## Lattice parameter b and lattice parameter a of crystals of space group P2/m that contain nitrogen: calculated values

Calculations were carried out with Quantum ESPRESSO at the PBEsol level for 12 crystals of space group P2/m that contain nitrogen. The lattice parameter b and lattice parameter a obtained are listed below. Unlike the other quantities, the mean atomic mass follows from the composition alone and was not obtained from the calculations. Such calculations leave open whether all of these crystals can be produced, and some of them exist only on paper.

```
crystal    b (Å)  mean atomic mass (u)   a (Å)
La4N3F3     3.96                 65.47  6.0324
Y4Sc3InN8   3.32                 44.84  5.7256
YSc2Al3N6   3.08                 28.65  5.4781
Zr2TiN3     3.15                 45.39  5.4535
ZrHf2MoN4   3.17                 75.02  5.4443
Li4LaNbN4   3.30                 31.56  5.4350
Nb2PNO      2.82                 49.36  5.3711
Hf3Ti3CN5   3.11                 63.43  5.3534
ZrHfTi2N4   3.10                 52.68  5.3340
HfTi7N8     3.00                 39.10  5.2042
V2PNO       2.54                 32.57  5.1937
Ta2Mo2CN    3.05                 96.64  4.7131
```

A tendency is observed for the lattice parameter b to be larger where the lattice parameter a is larger. YSc2Al3N6 goes against this: its lattice parameter a is larger than that of Li4LaNbN4 (5.4781 Å against 5.4350 Å), yet its lattice parameter b is smaller (3.08 Å against 3.30 Å). Among the crystals listed, the lattice parameter a is largest for La4N3F3, at 6.0324 Å, and smallest for Ta2Mo2CN, at 4.7131 Å.